The table lists 6 crystals that contain zirconium with their mean nearest-neighbour distance and density, calculated with PBE in CP2K.

| crystal | mean nearest-neighbour distance (Å) | density (g/cm³) |
|---|---|---|
| Cs2ZrWCl6 (P-3m1) | 2.7684 | 4.22 |
| CaZrSi2As2 (Imm2) | 2.6097 | 4.47 |
| Zr3HfSe8 (C2/m) | 2.6978 | 6.68 |
| ZrNb2V3N6 (P3m1) | 2.1425 | 7.11 |
| Zr3Hf2NbC3N3 (P31m) | 2.2641 | 9.07 |
| ZrTaC2 (R-3m) | 2.2682 | 10.22 |

The mean nearest-neighbour distance ranges from 2.1425 Å for ZrNb2V3N6 to 2.7684 Å for Cs2ZrWCl6. The mean nearest-neighbour distance and the density tend to move in opposite directions. Against the tendency, the density of ZrTaC2 is higher than that of ZrNb2V3N6 (10.22 g/cm³ against 7.11 g/cm³), although ZrTaC2 has the larger mean nearest-neighbour distance (2.2682 Å against 2.1425 Å).